### Crystals that contain molybdenum compared by Young's modulus, formation energy and density

For 10 crystals that contain molybdenum, the Young's modulus, formation energy and density listed here come from calculations with PET-OMat-S, carried out in UPET. Unlike the other columns, the mean atomic mass needs no calculation of this kind, since it comes straight from the formula.

```
crystal	Young's modulus (GPa)	mean atomic mass (u)	formation energy (eV/atom)	density (g/cm³)
NbCr4MoC6 (P-6m2)	562.0	39.1	-0.044	7.057
AlRhRuMo (P4mm)	285.7	81.7	-0.471	9.583
ZrMo2N3 (P6_322)	386.9	54.2	-0.788	8.326
Ta2Mo2Si7Ge (Imm2)	334.6	68.6	-0.381	7.924
ZrNbMoC2 (R3m)	269.6	60.8	-0.505	7.574
Zr2Rh3Mo (R-3m)	184.1	97.9	-0.520	9.549
LuNbMo4 (F-43m)	140.3	108.6	0.025	9.936
TaCo4Mo (F-43m)	296.8	85.4	-0.094	11.540
ZrCr4Mo3N8 (Cm)	435.6	43.7	-0.600	7.641
Nb2CrMoN2 (P2_1/m)	354.6	60.3	-0.691	8.325
```

Of all the crystals listed, NbCr4MoC6 has the highest Young's modulus, namely 562.0 GPa, and LuNbMo4 the lowest, namely 140.3 GPa. Broadly speaking, a higher Young's modulus goes hand in hand with a lower mean atomic mass in this table. Not every crystal follows suit. Although TaCo4Mo exceeds ZrNbMoC2 in Young's modulus, with 296.8 GPa against 269.6 GPa, its mean atomic mass of 85.4 u is higher than that of ZrNbMoC2, which is 60.8 u. Averaged over the 3 crystals that contain chromium, the Young's modulus comes to 450.7 GPa. The remaining crystals average 271.1 GPa. Whether all of these crystals can be produced is a question such calculations leave open. Some of them are, for now, purely hypothetical.